### Table of volume per atom, shear modulus and longitudinal speed of sound for crystals of three elements

The table lists the volume per atom, shear modulus and longitudinal speed of sound of 11 crystals of three elements, as calculated with PBEsol in the unnamed plane-wave code.

```
crystal   structure  volume per atom (Å³)  shear modulus (GPa)  longitudinal speed of sound (km/s)
Cd8Cu3Pt      Pm-3m                 19.90                 9.28                                3.16
MgCdTe2       P-3m1                 26.60                14.00                                3.41
CdPbS2         C2/m                 22.66                28.57                                3.87
AgSbS2          R3m                 22.82                15.50                                4.01
VPdPt          Pmmm                 14.00               112.42                                5.37
MgZn5O6        P3m1                 11.80                41.32                                6.10
TaAlRu2     Heusler                 14.35               141.58                                6.16
LuSc2F9        Cmmm                 17.27                39.30                                6.42
ZrTiO2         P321                 11.42               127.37                                7.94
HfNb5N6       P-6m2                 10.58               203.15                                7.95
GaAlN2       P4/mmm                  8.87               184.05                                9.20
```

- The highest longitudinal speed of sound in the table is found for GaAlN2 (9.20 km/s), the lowest for Cd8Cu3Pt (3.16 km/s).
- Where the longitudinal speed of sound is higher, the shear modulus is usually higher too.
- Not all crystals follow this pattern. For LuSc2F9, the longitudinal speed of sound is 6.42 km/s and thus higher than the 5.37 km/s of VPdPt, while the shear modulus of LuSc2F9 (39.30 GPa) is lower than that of VPdPt (112.42 GPa).
- The crystals MgZn5O6 and TaAlRu2 have nearly the same longitudinal speed of sound (6.10 km/s and 6.16 km/s) but clearly different values of shear modulus (41.32 GPa and 141.58 GPa).
- A mean longitudinal speed of sound of 3.48 km/s is found for the 3 crystals that contain cadmium. For the others, the mean is 6.64 km/s.